# Crystals of space group P-6m2: minimum direct gap and minimum optical phonon frequency

Below are 14 crystals of space group P-6m2. For each, the table gives minimum direct gap and minimum optical phonon frequency as calculated with PBE in GPAW 26.7.0.

```
crystal    minimum direct gap (eV)  min. optical phonon at Γ (cm⁻¹)
Sc2BeP2Te                    1.314                               62
CsBa2PCl2                    1.265                               29
Li6BiP                       1.108                               78
RbBa2PCl2                    1.301                               32
Y2Se2S                       1.665                              -40
Sc2BeP2S                     1.128                               37
KBa2PCl2                     1.384                               38
Tl3ICl2                      2.050                               19
BaLiAs                       0.600                               75
Cs3Br2Cl                     4.337                               27
Sc2BeP2Se                    1.322                               50
SrCaO2                       3.180                              136
Sr2TlAsI2                    0.609                               31
CaPbO2                       1.710                               82
```

- No clear trend connects minimum direct gap with minimum optical phonon frequency for these crystals.
- For Sc2BeP2S 1.128 eV, Sc2BeP2Se 1.322 eV, Sc2BeP2Te 1.314 eV, only one element differs, going down its group. The minimum direct gap is not monotonic along the series.
- The largest minimum direct gap is that of Cs3Br2Cl, at 4.337 eV. The smallest minimum direct gap is that of BaLiAs, at 0.600 eV.

The phonon frequencies are listed below. A negative entry marks an imaginary frequency, which shows that this form of the structure is not stable.